Crystals of the Cu3Au type compared by density of states near the Fermi level, maximum atomic spin moment and Fermi velocity

Calculations with PBEsol in FLEUR provided the density of states near the Fermi level, maximum atomic spin moment and Fermi velocity of 8 crystals of the Cu3Au type, which are summarized in the table below. These calculations start from structures that had previously been relaxed with r2SCAN. Unlike the other columns, the mean atomic mass is taken from the formula and not from the calculations.

```
crystal  DOS within 0.2 eV of the Fermi level (states/eV per atom)  max. spin moment of an atom (μB)  mean atomic mass (u)  mean Fermi velocity (×10⁵ m/s)
CrRh3                                                         0.97                             1.805                 90.18                           4.760
NiPt3                                                         1.62                             0.763                160.98                           2.919
Ni3Pt                                                         1.63                             0.724                 92.79                           2.552
Mn3Pb                                                         1.39                             3.487                 93.00                           2.334
CoNi3                                                         1.54                             1.732                 58.75                           2.187
Mn3Sn                                                         0.96                             3.122                 70.88                           1.941
Mn3Si                                                         1.42                             1.865                 48.22                           1.579
Mn3Ge                                                         1.17                             2.348                 59.36                           1.393
```

The density of states near the Fermi level and the maximum atomic spin moment tend to move in opposite directions: a higher density of states near the Fermi level usually comes with a smaller maximum atomic spin moment. An exception is found in Mn3Pb and CrRh3. The density of states near the Fermi level is 1.39 states/eV per atom for Mn3Pb and 0.97 states/eV per atom for CrRh3, so Mn3Pb has the higher density of states near the Fermi level, while its maximum atomic spin moment, 3.487 μB, is larger than that of CrRh3, 1.805 μB. The series Mn3Si 1.865 μB, Mn3Ge 2.348 μB, Mn3Sn 3.122 μB, Mn3Pb 3.487 μB replaces one element by the next one down the same group, and the maximum atomic spin moment increases with every step.